## Crystals of space group P-4m2 that contain tin: calculated band gap and volume per atom

Calculated values only: band gap and volume per atom of 9 crystals of space group P-4m2 that contain tin, obtained with VASP 6.6.1 at the PBE level.

```
crystal     band gap (eV)  volume per atom (Å³)
SiSn3               0.000                  32.1
GeSn2C              0.000                  22.6
Au2PdSn2Sb          0.000                  23.9
Si5Ge6Sn            0.300                  23.1
ZnSnP2              0.454                  23.2
ZrTiPd2Sn2          0.462                  20.9
ZrSnO4              1.753                  11.8
HfSnO4              1.762                  11.6
TiSnO4              2.216                  11.0
```

No steady trend in band gap appears down the group in TiSnO4 2.216 eV, ZrSnO4 1.753 eV, HfSnO4 1.762 eV. A larger volume per atom tends to come with a smaller band gap in this set. ZnSnP2 and GeSn2C go against this: ZnSnP2 has the larger volume per atom (23.2 Å³ against 22.6 Å³), yet its band gap is larger, 0.454 eV against 0.000 eV.

Usually PBE gives band gaps below the measured ones.